The following table gives transverse speed of sound, Young's modulus and bulk modulus for 13 crystals of space group P2_1/m, as calculated by MACE at the MACE-MPA-0 level.

| crystal | transverse speed of sound (km/s) | Young's modulus (GPa) | bulk modulus (GPa) |
|---|---|---|---|
| NiPdGe2 | 2.2 | 113 | 114 |
| HfMoS3 | 2.8 | 129 | 88 |
| ZrTiSi2 | 4.3 | 233 | 150 |
| Pt2SiGe | 2.1 | 152 | 171 |
| Ni2SiGe | 3.1 | 173 | 150 |
| Ta3NbC2 | 3.0 | 321 | 283 |
| VCo2NiSi2 | 3.3 | 194 | 195 |
| Co2NiPd | 2.9 | 214 | 185 |
| Pd2SiGe | 2.4 | 132 | 125 |
| MnZnPd4 | 2.1 | 123 | 137 |
| FeCo2Pd | 2.2 | 124 | 160 |
| CaMgH4 | 3.6 | 58 | 42 |
| Re2SbS2 | 2.1 | 114 | 82 |

Crystals with a higher Young's modulus tend to have a higher bulk modulus. The tendency does not hold for ZrTiSi2 compared with Pt2SiGe. Although ZrTiSi2 has the higher Young's modulus (233 GPa, against 152 GPa for Pt2SiGe), its bulk modulus of 150 GPa is lower than the 171 GPa of Pt2SiGe.